# Table of mean nearest-neighbour distance and maximum zone-centre phonon frequency without LO shift for crystals of space group P-4m2

For 13 crystals of space group P-4m2, we calculated the mean nearest-neighbour distance and maximum zone-centre phonon frequency without LO shift with SevenNet-0, using SevenNet, and gathered the results in the table.

| crystal | mean nearest-neighbour distance (Å) | max. phonon at Γ, no LO shift (cm⁻¹) |
|---|---|---|
| TiSi2SnO8 | 1.66 | 1128 |
| LuTaO4 | 2.10 | 678 |
| KMnCuN2 | 2.10 | 450 |
| ScGaCdC2 | 2.30 | 529 |
| Cr2PCl | 2.34 | 395 |
| Al3CuAs2Se2 | 2.45 | 359 |
| Al3AuAs2Se2 | 2.49 | 334 |
| AlPtMo6 | 2.57 | 278 |
| Fe2Co3Pt3 | 2.61 | 188 |
| TaCo3Rh3W | 2.63 | 199 |
| La2FeMoSi2 | 2.66 | 366 |
| ZrHf3Se8 | 2.73 | 188 |
| GaInSb2 | 2.76 | 173 |

The maximum zone-centre phonon frequency without LO shift generally moves against the mean nearest-neighbour distance. Crystals with a larger mean nearest-neighbour distance mostly show a lower maximum zone-centre phonon frequency without LO shift, even if not all of them do. The trend does not hold for La2FeMoSi2 and AlPtMo6. With 2.66 Å against 2.57 Å, La2FeMoSi2 is the one whose mean nearest-neighbour distance is larger, but its maximum zone-centre phonon frequency without LO shift is higher (366 cm⁻¹ against 278 cm⁻¹). Whether all of these crystals can be made remains an open question that calculations of this kind do not answer, and some exist only on paper.